# Density of states near the Fermi level and mean nearest-neighbour distance of crystals of two elements

This table covers 16 crystals of two elements and gives density of states near the Fermi level and mean nearest-neighbour distance for each. The values come from mBEEF calculations run in VASP.

```
crystal             DOS within 0.2 eV of the Fermi level (states/eV per atom)  mean nearest-neighbour distance (Å)
CoS (NiAs type)                                                           0.5                                 2.31
PtMo3 (Pm-3n)                                                             1.0                                 2.55
Mn2B (I4/mcm)                                                             0.8                                 2.10
WSi2 (I4/mmm)                                                             0.1                                 2.58
Al2Mo3 (P4/mbm)                                                           0.7                                 2.52
Ta2P3 (P-6m2)                                                             0.6                                 2.35
WMo3 (Immm)                                                               0.5                                 2.71
InCu7 (Fm-3m)                                                             0.2                                 2.61
Al2Ni (P2_1/m)                                                            0.4                                 2.46
TiRh (P4/mmm)                                                             1.1                                 2.68
PdGe (zinc blende)                                                        0.5                                 2.41
Mo2P3 (P-6m2)                                                             0.2                                 2.31
Al2Cu (P2_1/m)                                                            0.3                                 2.57
PdGe (Pnma)                                                               0.2                                 2.48
GeSn (zinc blende)                                                        0.0                                 2.66
Cu3Pd (P6_3/mmc)                                                          0.3                                 2.55
```

- No clear link between density of states near the Fermi level and mean nearest-neighbour distance appears here.
- At the top for density of states near the Fermi level stands TiRh, with 1.1 states/eV per atom. At the bottom stands GeSn, with 0.0 states/eV per atom.
- The mean density of states near the Fermi level is 0.2 states/eV per atom for the 3 crystals that contain germanium, and 0.5 states/eV per atom for the rest.